**Density of states near the Fermi level and substitution energy in indium-doped crystals**

Listed here are 10 indium-doped crystals with their density of states near the Fermi level and substitution energy, as calculated with r2SCAN in VASP.

| crystal | crystal structure | defect | DOS within 0.4 eV of the Fermi level (states/eV per atom) | substitution energy (eV) |
|---|---|---|---|---|
| Mo3Si | Fm-3m | In-doped, cell of 32 atoms | 0.71 | 2.00 |
| NbSnS2 | P6_3/mmc | In-doped, cell of 32 atoms | 0.37 | −0.21 |
| PdSe2 | Pa-3 | In-doped, cell of 24 atoms | 0.53 | −0.05 |
| Sr2Cu3O5 | Cmmm | In-doped, cell of 40 atoms | 0.20 | −0.87 |
| Ti5Ga4 | P6_3/mcm | In-doped, cell of 36 atoms | 0.92 | 0.54 |
| Ba3Al3Ga2 | P6_3/mmc | In-doped, cell of 32 atoms | 0.40 | 0.04 |
| BaPdSiGe2 | I4mm | In-doped, cell of 25 atoms | 0.35 | 0.17 |
| LiRh2Si2 | P4/mbm | In-doped, cell of 30 atoms | 0.24 | 0.98 |
| Li2Si | R-3m | In-doped, cell of 24 atoms | 0.18 | 0.28 |
| Mg2Pb | antifluorite | In-doped, cell of 24 atoms | 0.14 | 0.88 |

No crystal here exceeds the density of states near the Fermi level of In-doped Ti5Ga4, which is 0.92 states/eV per atom, and none falls below that of In-doped Mg2Pb, which is 0.14 states/eV per atom. Knowing the substitution energy of a crystal in this table tells little about its density of states near the Fermi level. Each defect is neutral, and its energy is given for exchange of atoms with the pure elements.